# Table of static permittivity, minimum optical phonon frequency and density for crystals that contain silver

This table holds calculated static permittivity, minimum optical phonon frequency and density for 10 crystals that contain silver. The calculations used PBEsol and were run in VASP.

| crystal | structure | static relative permittivity | min. optical phonon at Γ (cm⁻¹) | density (g/cm³) |
|---|---|---|---|---|
| ScAgO2 | I4_1/amd | 89 | -29.30 | 6.248 |
| Cs2TiAg2Se4 | P4_2/mcm | 9 | 26.20 | 5.323 |
| RbAg2PS4 | I-42m | 10 | 27.14 | 4.265 |
| CsAg2PS4 | I-42m | 10 | 27.87 | 4.520 |
| Mg2AlAgTe4 | I-42m | 9 | 36.60 | 4.554 |
| AlAgO2 | P6_3/mmc | 11 | 48.65 | 6.324 |
| K2AgCl3 | P-3m1 | 7 | 55.74 | 3.094 |
| KAgBr2 | P-3m1 | 8 | 62.55 | 4.532 |
| KAgO2 | Cmcm | 7 | 83.31 | 3.963 |
| AgBO2 | I-42d | 12 | 105.81 | 6.844 |

The density hardly differs between ScAgO2 (6.248 g/cm³) and AlAgO2 (6.324 g/cm³), while the static permittivity does: 89 against 11. The density and the static permittivity tend to move together in this set: crystals with a higher density usually have a higher static permittivity. An exception to this is Cs2TiAg2Se4. Its density (5.323 g/cm³) is higher than that of RbAg2PS4 (4.265 g/cm³), yet its static permittivity (9) is lower than the 10 of RbAg2PS4. Where the table shows a negative frequency, I read it as an imaginary one. It tells me that the structure, as built, is not stable. Whether each of these crystals can actually be made is not something these calculations show, and some exist only on paper.